Below are calculated values of the maximum gap near the Fermi level, distance to the site's neighbours and change in volume per atom for 10 point defects in crystals that contain zinc. The method is HISS, and the program is the unnamed code.

```
crystal      crystal structure                      defect  max. gap near the Fermi level (eV)  mean distance to neighbours (Å)  change in volume (%)
InGaZnO4                   R3m  Ag-doped, cell of 28 atoms                                 2.5                             2.17                  -0.3
ZnAl2O4                 spinel   S-doped, cell of 28 atoms                                 5.6                             2.21                   4.7
ZnGeO3                    Pnma   P-doped, cell of 40 atoms                                 2.5                             2.27                   4.6
TiZnO3                     R-3                      25% Cd                                 5.6                             2.27                   3.5
ZnGeAs2                  I-42d  Si-doped, cell of 40 atoms                                 1.6                             2.36                  -0.5
Zn3Cd2Se4S                 R3m  Mg-doped, cell of 40 atoms                                 2.3                             2.48                  -0.5
Cu2ZnSnS4                  I-4  Ge-doped, cell of 32 atoms                                 1.4                             2.57                   2.3
ZnCuAgSnTe4                I-4  Ti-doped, cell of 32 atoms                                 1.1                             2.62                  -1.0
Zn3Hg2Se5                  R3m  Cd-doped, cell of 30 atoms                                 1.1                             2.64                   1.5
ZnGeSb2                  I-42d  Cd-doped, cell of 32 atoms                                 0.8                             2.75                   1.3
```

Crystals with a larger maximum gap near the Fermi level mostly have a smaller distance to the site's neighbours. There are exceptions. Compare TiZnO3 with 25% Cd with Ag-doped InGaZnO4. The maximum gap near the Fermi level is larger for TiZnO3 with 25% Cd (5.6 eV) than for Ag-doped InGaZnO4 (2.5 eV). Still, the distance to the site's neighbours of TiZnO3 with 25% Cd is larger, at 2.27 Å against 2.17 Å. If only the 4 crystals that contain oxygen are counted, the mean maximum gap near the Fermi level is 4.0 eV. The other crystals give a mean of 1.4 eV.